Crystals of space group Pm-3m that contain oxygen: lattice parameter a and formation energy

What follows are the calculated lattice parameter a and formation energy of 6 crystals of space group Pm-3m that contain oxygen. The method was r2SCAN+rVV10, and the program was the unnamed code. No calculation was needed for the mean atomic mass. The chemical formula fixes it.

```
crystal,a (Å),formation energy (eV/atom),mean atomic mass (u)
SrEu3O4,5.0522,-3.1036,75.94
SrCo3O4,4.4940,-1.1403,41.05
Sc3InO,4.4200,-1.6724,53.14
Sc3AlO,4.3613,-1.6195,35.57
Mg3SnO,4.3336,-1.1719,41.52
Sc3GaO,4.3247,-1.6981,44.12
```

As a rule, the formation energy is lower where the mean atomic mass is higher. SrCo3O4 and Sc3AlO go against this tendency. SrCo3O4 has the higher mean atomic mass, 41.05 u against 35.57 u. Yet its formation energy is higher, -1.1403 eV/atom against -1.6195 eV/atom. The formation energy is highest for SrCo3O4 (-1.1403 eV/atom) and lowest for SrEu3O4 (-3.1036 eV/atom). In Sc3AlO -1.6195 eV/atom, Sc3GaO -1.6981 eV/atom, Sc3InO -1.6724 eV/atom, a single element moves down its group. The formation energy follows no steady trend along the way.